Calculations with PBE0@PBE in GPAW 26.7.0 give the band gap and electron affinity for each of the 11 films that contain aluminium in the table. The geometry of each crystal was taken from a previous relaxation with PBE.

```
crystal           crystal structure    film  band gap (eV)  electron affinity (eV)
GaAlP2(11-20)                  P3m1   5.8 Å            2.5                     4.0
Al3As2P(11-20)                 P3m1   8.0 Å            2.6                     3.7
Al2GaAsP2(11-20)               P3m1   5.9 Å            1.8                     4.5
AlGaInP3(11-20)                P3m1   6.0 Å            2.0                     4.3
Al3BP4(010)                      Cm   3.7 Å            3.3                     3.4
Al2BN3(100)                  Cmc2_1   4.5 Å            3.6                     2.1
Al3Ga2As2P3(100)               Imm2   7.9 Å            2.6                     3.6
AlGa4As5(010)                    Cm   8.2 Å            2.4                     3.4
AlB2N3(100)                   I-4m2   8.2 Å            3.6                     3.2
AlB2P3(110)                  Cmc2_1  15.5 Å            2.3                     3.5
AlGaO3(0001)                    R-3  13.4 Å            6.1                     2.2
```

- As a tendency, a larger electron affinity goes with a smaller band gap. A few crystals may depart from it.
- The trend does not hold for Al3As2P(11-20) and AlGa4As5(010). Although Al3As2P(11-20) has the larger electron affinity, 3.7 eV compared with 3.4 eV, its band gap of 2.6 eV is larger than that of AlGa4As5(010), 2.4 eV.
- The tendency is broken once more by GaAlP2(11-20) and AlB2P3(110). For GaAlP2(11-20) we find an electron affinity of 4.0 eV, and for AlB2P3(110) one of 3.5 eV, so GaAlP2(11-20) has the larger electron affinity. Its band gap, however, is 2.5 eV and therefore larger than the 2.3 eV found for AlB2P3(110).
- No crystal in the table has an electron affinity above that of Al2GaAsP2(11-20), which is 4.5 eV, and none has one below that of Al2BN3(100), which is 2.1 eV.